# Densities of states near the Fermi level of crystals that contain vanadium

Here are 19 crystals that contain vanadium with their densities of states near the Fermi level. The values were calculated with LDA, using FLEUR. The structures were not relaxed with the same method. That step had been done with PBE beforehand. I should add that the mean atomic mass was not calculated in the runs. You get it from the formula alone.

| crystal | mean atomic mass (u) | DOS within 0.2 eV of the Fermi level (states/eV per atom) |
|---|---|---|
| Ti2TaVSi4 (Pmm2) | 55 | 0.54 |
| VFe (CsCl type) | 53 | 1.51 |
| TaVC2 (P-6m2) | 64 | 0.48 |
| VCoSi2 (P4/mmm) | 42 | 0.88 |
| V6PdPt (P4/mmm) | 76 | 1.28 |
| TaVN (P3m1) | 82 | 0.49 |
| TaVMoSi6 (P2) | 55 | 0.40 |
| Zr2VRu3Si3 (Amm2) | 69 | 0.76 |
| VP2 (P6/mmm) | 38 | 0.93 |
| V3InN4 (Pm-3m) | 40 | 0.90 |
| V4C (Pm-3m) | 43 | 1.28 |
| V3Pt (Pm-3n) | 87 | 1.39 |
| TiVMoSi6 (P2) | 40 | 0.41 |
| Nb5VN3 (Cm) | 62 | 0.46 |
| V3Ni (Pm-3n) | 53 | 1.42 |
| V4N (Pm-3m) | 44 | 1.30 |
| NaVS2 (P-3m1) | 35 | 1.11 |
| VFeNiGe (F-43m) | 60 | 1.39 |
| V4CN3 (Pm-3m) | 32 | 0.77 |

In this table the density of states near the Fermi level and the mean atomic mass show no clear relation to each other.